Band gap and effective electron mass of crystals that contain germanium

Calculated values of the band gap and effective electron mass for 9 crystals that contain germanium are summarized below. The calculations used rSCAN as implemented in VASP 6.6.1. The calculations start from structures that had been relaxed with PBEsol.

| crystal | structure | band gap (eV) | electron mass (mₑ) |
|---|---|---|---|
| Si2GeSnO8 | Cmm2 | 3.2 | 0.329 |
| Hf3Ge3N8 | P-6 | 2.1 | 0.335 |
| Ge3Sn3N8 | P-6 | 1.2 | 0.182 |
| Si2GeSnO8 | Imm2 | 3.3 | 0.322 |
| Zr2HfGeO8 | P2/m | 2.3 | 0.658 |
| SiGe | R3m | 0.7 | 0.264 |
| Ca12SiGe3O4 | Pmm2 | 0.3 | 0.085 |
| GePbTeS | R3m | 0.7 | 0.158 |
| ZrTiGe2O6 | Fm-3m | 2.0 | 0.292 |

Crystals with a larger band gap tend to have a larger effective electron mass as well, although the trend is not strict. Si2GeSnO8 (Imm2) runs against this trend. Its band gap is larger than that of Hf3Ge3N8 (3.3 eV against 2.1 eV), yet its effective electron mass is smaller (0.322 mₑ against 0.335 mₑ). Of all entries, Zr2HfGeO8 shows the largest effective electron mass and Ca12SiGe3O4 the smallest, at 0.658 mₑ and 0.085 mₑ respectively.